**Minimum direct gap and elastic constant C44 of crystals of four elements**

Below are 6 crystals of four elements with their minimum direct gap and elastic constant C44. All values were calculated in VASP 6.6.1 at the PBE level.

\begin{tabular}{lrr}
\hline
crystal & minimum direct gap (eV) & C44 (GPa) \\
\hline
BaTi2PbO6 (Fm-3m) & 1.82 & 109.5 \\
Ba2YbSbO6 (Fm-3m) & 3.24 & 80.1 \\
SrHf2SnO6 (P4/mmm) & 2.98 & 71.0 \\
Sc2GaInN4 (P-42m) & 1.83 & 64.2 \\
AlIn2As2P (I-4m2) & 0.45 & 41.3 \\
HfTl2As2S6 (P-3) & 1.92 & 9.3 \\
\hline
\end{tabular}

The largest minimum direct gap in the table is that of Ba2YbSbO6 (3.24 eV), the smallest that of AlIn2As2P (0.45 eV). The elastic constant C44 does not follow the minimum direct gap in any obvious way across these crystals. For the 3 entries that contain oxygen, the mean minimum direct gap comes to 2.68 eV, against 1.40 eV for the others. Although BaTi2PbO6 and Sc2GaInN4 are close in minimum direct gap, at 1.82 eV and 1.83 eV, their elastic constants C44 of 109.5 GPa and 64.2 GPa are well apart.